The table lists density of states near the Fermi level and distance to the site's neighbours for 10 titanium-doped crystals. All values were calculated with PBEsol in VASP.

| crystal | crystal structure | defect | DOS within 0.4 eV of the Fermi level (states/eV per atom) | mean distance to neighbours (Å) |
|---|---|---|---|---|
| Ta3Nb | Fm-3m | Ti-doped, cell of 32 atoms | 1.3 | 2.84 |
| TaNbCo6 | P4/mmm | Ti-doped, cell of 32 atoms | 1.1 | 2.51 |
| HfNi2 | cubic Laves | Ti-doped, cell of 24 atoms | 0.8 | 2.82 |
| Al2GaInSb4 | P222 | Ti-doped, cell of 32 atoms | 0.5 | 2.86 |
| ZrN | rock salt | Ti-doped, cell of 32 atoms | 0.3 | 2.22 |
| ZrHfN2 | P-3m1 | Ti-doped, cell of 32 atoms | 0.3 | 2.22 |
| Zr2CN | R-3m | Ti-doped, cell of 28 atoms | 0.3 | 2.25 |
| Hf2CN | C2/m | Ti-doped, cell of 32 atoms | 0.2 | 2.24 |
| ScTaC2 | R-3m | Ti-doped, cell of 28 atoms | 0.2 | 2.20 |
| YSc5N6 | P-3m1 | Ti-doped, cell of 36 atoms | 0.1 | 2.16 |

Distance to the site's neighbours ranges from 2.16 Å for Ti-doped YSc5N6 up to 2.86 Å for Ti-doped Al2GaInSb4. Crystals with a higher density of states near the Fermi level mostly have a larger distance to the site's neighbours as well. Ti-doped TaNbCo6 and Ti-doped Al2GaInSb4 go against this: Ti-doped TaNbCo6 has the higher density of states near the Fermi level of the two (1.1 states/eV per atom against 0.5 states/eV per atom), yet its distance to the site's neighbours is smaller, 2.51 Å against 2.86 Å. A mean distance to the site's neighbours of 2.22 Å holds for the 5 crystals that contain nitrogen, against 2.65 Å for the rest.